For 11 films with (110) faces that contain silicon, we calculated the maximum atomic spin moment, density of states near the Fermi level, work function and mean nearest-neighbour distance with PBE, using VASP. The results are collected in the table below.

```
crystal,crystal structure,film,max. spin moment of an atom (μB),DOS within 0.2 eV of the Fermi level (states/eV per atom),work function (eV),mean nearest-neighbour distance (Å)
HfCoSi(110),–,"8 Å, Co at the surface",0.0,0.77,3.74,2.376
TiV3Co3Si2(110),–,"12 Å, Ti at the surface",0.6,0.43,4.11,2.317
Ni3Pt2Si(110),–,"12 Å, Si at the surface",0.5,1.13,4.53,2.510
VPtSi(110),half-Heusler,8.2 Å,1.8,0.73,4.55,2.465
NiMoSi(110),half-Heusler,4.0 Å,0.0,0.73,4.58,2.353
CrFeCoSi(110),F-43m,4.0 Å,2.4,1.07,4.60,2.360
Mn3Si(110),Fm-3m,6.0 Å,2.1,1.19,4.63,2.416
CoNiSi(110),half-Heusler,9.5 Å,1.6,1.41,4.69,2.296
CoPtMo2Si2(110),–,"8 Å, Pt at the surface",0.7,0.54,4.79,2.395
CoSi(110),CsCl type,9.8 Å,0.6,0.61,4.84,2.351
MnBeNi4Si2(110),–,"8 Å, Be at the surface",3.3,0.55,5.01,2.334
```

CoNiSi(110) has the highest density of states near the Fermi level in the table, at 1.41 states/eV per atom, and TiV3Co3Si2(110) has the lowest density of states near the Fermi level, at 0.43 states/eV per atom. Comparing the mean nearest-neighbour distance with the density of states near the Fermi level, no clear trend emerges across these crystals.